## Calculated mean nearest-neighbour distance and density of states near the Fermi level of sheets that contain silicon

For 8 sheets that contain silicon, the mean nearest-neighbour distance and density of states near the Fermi level were calculated with PBE using VASP 6.6.1, and the results are given below.

```
crystal,mean nearest-neighbour distance (Å),DOS within 0.2 eV of the Fermi level (states/eV per atom)
ZrSiSnC,2.1728,1.01
VSiSnC,2.1071,0.79
SiTe2,2.7294,0.48
MgSiTe3,2.7869,0.40
MgSiSe3,2.5419,0.33
MgSiS3,2.3747,0.33
Ti2Si2TeSe3S4,2.4145,0.27
SiSnPbC,2.2136,0.25
```

When the crystals are ordered by density of states near the Fermi level, the values of the mean nearest-neighbour distance show no clear trend. Averaged over the 3 crystals that contain carbon, the density of states near the Fermi level is 0.68 states/eV per atom. For the other crystals the average is 0.36 states/eV per atom. At the upper end of the range of density of states near the Fermi level lies ZrSiSnC with 1.01 states/eV per atom. At the lower end lies SiSnPbC with 0.25 states/eV per atom.